The table that follows gathers 12 crystals of space group Pm-3m that contain fluorine together with their lattice parameter a, electronic permittivity and shear modulus. The values are not measured but calculated, with PBEsol as implemented in Quantum ESPRESSO.

| crystal | a (Å) | electronic relative permittivity | shear modulus (GPa) |
|---|---|---|---|
| Cs4ClF3 | 6.29 | 2.398 | 8.8 |
| Rb4Cl3F | 6.39 | 2.311 | 9.1 |
| Rb4BrF3 | 6.11 | 2.209 | 10.6 |
| K4Cl3F | 6.07 | 2.289 | 11.1 |
| Hg3PbF8 | 5.62 | 4.067 | 12.9 |
| K4H3F | 5.47 | 2.621 | 13.1 |
| K4ClF3 | 5.63 | 2.103 | 14.6 |
| Rb3KF4 | 5.54 | 2.113 | 15.2 |
| K4HF3 | 5.34 | 2.215 | 16.7 |
| BaCd3F8 | 5.59 | 2.804 | 20.9 |
| Na4H3F | 4.75 | 2.803 | 22.6 |
| Ca3PF3 | 5.23 | 3.637 | 35.5 |

There is a tendency, though not a strict one, for the lattice parameter a to decrease as the shear modulus increases. Consider BaCd3F8 and K4H3F. The shear modulus is 20.9 GPa for BaCd3F8 and 13.1 GPa for K4H3F, so BaCd3F8 has the higher shear modulus. Its lattice parameter a, however, is larger: 5.59 Å, as against 5.47 Å. No crystal in the table exceeds Ca3PF3 in shear modulus (35.5 GPa), and none falls below Cs4ClF3 (8.8 GPa).